The table lists the minimum direct gaps of 8 crystals of space group Pm that contain nitrogen, as calculated at the PBE level with VASP 6.6.1. The mean atomic mass was determined from the formula of each crystal, not from the calculations.

\begin{tabular}{lrr}
\hline
crystal & mean atomic mass (u) & minimum direct gap (eV) \\
\hline
Nb3Ga3N8 & 42.9 & 2.0 \\
YScInN3 & 48.5 & 1.3 \\
YScAlN3 & 33.8 & 0.7 \\
ZrHf2N4 & 72.0 & 2.4 \\
HfSi2N4 & 41.5 & 2.5 \\
YScBN3 & 31.1 & 1.0 \\
HfGe2N4 & 54.3 & 1.3 \\
YScGaN3 & 40.9 & 1.1 \\
\hline
\end{tabular}

A tendency is observed for the minimum direct gap to be larger where the mean atomic mass is higher. HfGe2N4 goes against this: its mean atomic mass is higher than that of HfSi2N4 (54.3 u against 41.5 u), yet its minimum direct gap is smaller (1.3 eV against 2.5 eV).

A mean minimum direct gap of 1.0 eV is obtained for the 4 crystals that contain yttrium, compared with 2.0 eV for the rest. For HfSi2N4 and YScGaN3, the mean atomic mass is nearly identical (41.5 u and 40.9 u), but the minimum direct gap differs markedly (2.5 eV and 1.1 eV). Of all entries, HfSi2N4 has the largest minimum direct gap and YScAlN3 the smallest, with 2.5 eV and 0.7 eV respectively.